**Calculated density, degree of spin polarisation near the Fermi level and net spin moment per atom of crystals of space group P-62m**

Calculations with PBEsol in VASP provided the density, degree of spin polarisation near the Fermi level and net spin moment per atom for the 11 crystals of space group P-62m in the following table.

\begin{tabular}{lrrr}
\hline
crystal & density (g/cm³) & degree of spin polarisation (\%) & net moment per atom (μB) \\
\hline
GdAgGe & 9.2 & 3.8 & 2.34 \\
SmCdPd & 9.2 & 88.7 & 1.98 \\
MnFeP & 7.1 & 45.8 & 1.34 \\
MnPdGe & 9.1 & 37.5 & 1.12 \\
MnCoP & 7.4 & 20.9 & 0.97 \\
CrNiAs & 8.0 & 49.1 & 0.94 \\
Co2Si & 7.4 & 46.0 & 0.53 \\
ScFeGe & 6.3 & 52.1 & 0.51 \\
Y3CoO6 & 4.2 & 88.9 & 0.33 \\
CoPdSi & 8.8 & 34.8 & 0.15 \\
La3TiO6 & 4.7 & 74.5 & 0.07 \\
\hline
\end{tabular}

In general, a higher density goes with a larger net spin moment per atom in this table, though not in every case. One case against the tendency: CoPdSi, with a higher density than MnFeP (8.8 g/cm³ against 7.1 g/cm³), has a net spin moment per atom of 0.15 μB, which is smaller than the 1.34 μB of MnFeP.